For this exercise we calculated the density of states near the Fermi level and formation energy of 10 crystals that contain gallium with PBE, using VASP, and collected the results in the table. Mind that the mean atomic mass was not calculated in the same sense as the other columns: it is fixed by the chemical formula.

| crystal | structure | DOS within 0.2 eV of the Fermi level (states/eV per atom) | formation energy (eV/atom) | mean atomic mass (u) |
|---|---|---|---|---|
| LuGaPb | Imma | 0.58 | -0.164 | 151 |
| GaIn2BSb4 | R3m | 0.11 | 0.187 | 100 |
| GaSn | R-3m | 0.47 | 0.071 | 94 |
| LaNdCrGa6 | F-43m | 0.97 | -0.490 | 84 |
| Ga3InSb2P2 | R3m | 0.04 | -0.192 | 79 |
| Ga4SbAs2N | Pm | 0.10 | -0.115 | 71 |
| Ti6GaPb | Pm-3 | 1.43 | -0.166 | 71 |
| Al2GaSb2N | P3m1 | 0.20 | 0.092 | 64 |
| Ga3As2N | Imm2 | 0.04 | -0.219 | 62 |
| Mn2AlGa2 | Cmmm | 0.63 | -0.066 | 55 |

We looked for a link between the formation energy and the mean atomic mass in this table and found none that is clear. Split the table into the 4 crystals that contain antimony and the rest. The mean formation energy is -0.007 eV/atom in the first group and -0.172 eV/atom in the second. The formation energy is highest for GaIn2BSb4, at 0.187 eV/atom, and lowest for LaNdCrGa6, at -0.490 eV/atom. Compare LuGaPb and Ti6GaPb. The formation energy hardly differs (-0.164 eV/atom against -0.166 eV/atom), while the mean atomic mass differs clearly (151 u against 71 u).